### Minimum optical phonon frequency, bulk modulus, mean nearest-neighbour distance and lattice parameter c of crystals of space group C2/m that contain carbon

This table covers 9 crystals of space group C2/m that contain carbon. Its columns give the minimum optical phonon frequency, bulk modulus, mean nearest-neighbour distance and lattice parameter c. The numbers come from SevenNet-l3i5 calculations run in SevenNet 0.13.0.

```
crystal,min. optical phonon at Γ (cm⁻¹),bulk modulus (GPa),mean nearest-neighbour distance (Å),c (Å)
Zr6As5C,58,108.43,2.511,6.522
Cr2Mo2C3,102,132.62,1.996,5.256
Zr6P5C,80,134.63,2.476,6.369
Ti2Cr2C3,186,183.23,1.998,5.089
HfTiNb2C4,117,254.33,2.222,5.510
Ti3CN2,171,258.35,2.131,6.054
HfNb2C3,95,275.83,2.252,5.574
Ta2CrC3,68,290.83,2.144,6.175
Ta2NbC3,63,314.85,2.236,6.352
```

We looked for a connection between the bulk modulus and the mean nearest-neighbour distance. In this table, none is clearly visible. Which crystal has the highest bulk modulus? The answer is Ta2NbC3, with 314.85 GPa. The lowest bulk modulus is found for Zr6As5C, with 108.43 GPa. Some crystals contain niobium. There are 3 of them. On average, their bulk modulus is 281.67 GPa. For the others, the average is 184.68 GPa. Look at Cr2Mo2C3 and Zr6P5C. They nearly share the same bulk modulus: 132.62 GPa against 134.63 GPa. But the mean nearest-neighbour distance of Cr2Mo2C3 is 1.996 Å, while that of Zr6P5C is 2.476 Å.